Poisson's ratio and elastic constant C11 of crystals that contain germanium

Listed below are 18 crystals that contain germanium together with their Poisson's ratio and elastic constant C11. These quantities were computed at the PBEsol level, and CP2K was used for all calculations.

| crystal | Poisson's ratio | C11 (GPa) |
|---|---|---|
| GeSnTeSe (P4/mmm) | 0.23 | 92.3 |
| GeSnTeS (R3m) | 0.24 | 93.2 |
| Ge4Te3Se (R3m) | 0.22 | 96.0 |
| GeSnS2 (P4/mmm) | 0.25 | 109.9 |
| SiGe (zinc blende) | 0.21 | 130.0 |
| LiPd2Ge (Heusler) | 0.41 | 138.7 |
| Lu2AgGe2 (P4/mbm) | 0.25 | 141.2 |
| SiGe (P3m1) | 0.23 | 149.6 |
| InNi4Ge3 (Im-3m) | 0.42 | 168.2 |
| Si11Ge3 (R3m) | 0.21 | 173.0 |
| ZnNi2Ge (Heusler) | 0.41 | 176.2 |
| TiPdGe (half-Heusler) | 0.33 | 193.2 |
| LaNbGe3 (P6_3/mmc) | 0.24 | 193.2 |
| Ge3N4 (I-43d) | 0.26 | 237.8 |
| W2SiGe (P-6m2) | 0.28 | 284.4 |
| SrGeO3 (cubic perovskite) | 0.19 | 287.0 |
| GeC (zinc blende) | 0.17 | 306.3 |
| CaGeO3 (cubic perovskite) | 0.21 | 311.9 |

Among the crystals considered, InNi4Ge3 has the highest Poisson's ratio, at 0.42, while the lowest Poisson's ratio, 0.17, is obtained for GeC. No clear relation between the elastic constant C11 and the Poisson's ratio is apparent in this table.